A table of density of states near the Fermi level and work function for films with (10-10) faces

Each row is one of 7 films with (10-10) faces, and the columns give its density of states near the Fermi level and work function as calculated with LDA using Quantum ESPRESSO. The structures used here come from an earlier relaxation with PBEsol, a different method.

| crystal | crystal structure | film | DOS within 0.2 eV of the Fermi level (states/eV per atom) | work function (eV) |
|---|---|---|---|---|
| CsY(10-10) | – | 8 Å, Cs at the surface | 1.76 | 2.457 |
| Cs5Rb2Y7(10-10) | – | 8 Å, Rb at the surface | 1.68 | 2.499 |
| CuRu4(10-10) | – | 12 Å, Cu at the surface | 1.02 | 5.328 |
| NiTe2(10-10) | CdI2 type | 10.0 Å | 0.54 | 4.978 |
| ZrN(10-10) | – | 8 Å, Zr at the surface | 0.39 | 3.622 |
| HfN(10-10) | NiAs type | 10.8 Å | 0.38 | 3.978 |
| LiC6(10-10) | P6/mmm | 14.9 Å | 0.25 | 5.728 |

CsY(10-10) has the highest density of states near the Fermi level, 1.76 states/eV per atom, and LiC6(10-10) the lowest, 0.25 states/eV per atom. Where the work function is larger, the density of states near the Fermi level is usually lower. ZrN(10-10) and CuRu4(10-10) break the rule: CuRu4(10-10) has a larger work function (5.328 eV against 3.622 eV) and still a higher density of states near the Fermi level (1.02 states/eV per atom against 0.39 states/eV per atom).